The c-axis lattice thermal conductivity at 300 K, elastic constant C44, Debye temperature and elastic constant C33 of crystals that contain tellurium

For 8 crystals that contain tellurium we compute the c-axis lattice thermal conductivity at 300 K, elastic constant C44, Debye temperature and elastic constant C33 with PET-MAD-S 1.6, using UPET 0.3.1, and collect the results in the table below.

```
crystal	c-axis lattice thermal conductivity at 300 K (W/(m K))	C44 (GPa)	elastic Debye temperature (K)	C33 (GPa)
GeTe (R3m)	2.78	31.6	219	32
MgZn4Te5 (I-4m2)	12.10	27.8	218	64
Al2HgTe4 (I-4)	1.93	26.0	185	46
Zn4Te2SeS (P3m1)	8.11	24.6	261	109
Tl2CuAgTe4 (I-4)	2.78	21.0	148	52
ZnTe (wurtzite)	25.88	20.0	225	95
CsLaTe2 (R-3m)	1.32	17.5	160	39
Cd4Te2SeS (P3m1)	2.71	12.5	175	72
```

For the c-axis lattice thermal conductivity at 300 K, ZnTe marks the upper end of the table at 25.88 W/(m K), and CsLaTe2 marks the lower end at 1.32 W/(m K). On the whole, the c-axis lattice thermal conductivity at 300 K grows with the Debye temperature, although the trend admits exceptions. Al2HgTe4 and Tl2CuAgTe4 depart from the trend. With a Debye temperature of 185 K, Al2HgTe4 exceeds Tl2CuAgTe4 (148 K), yet the c-axis lattice thermal conductivity at 300 K of Al2HgTe4, 1.93 W/(m K), is lower than that of Tl2CuAgTe4, 2.78 W/(m K). If we separate the 3 crystals that contain zinc from the rest, their mean c-axis lattice thermal conductivity at 300 K is 15.36 W/(m K), against 2.30 W/(m K) for the remainder.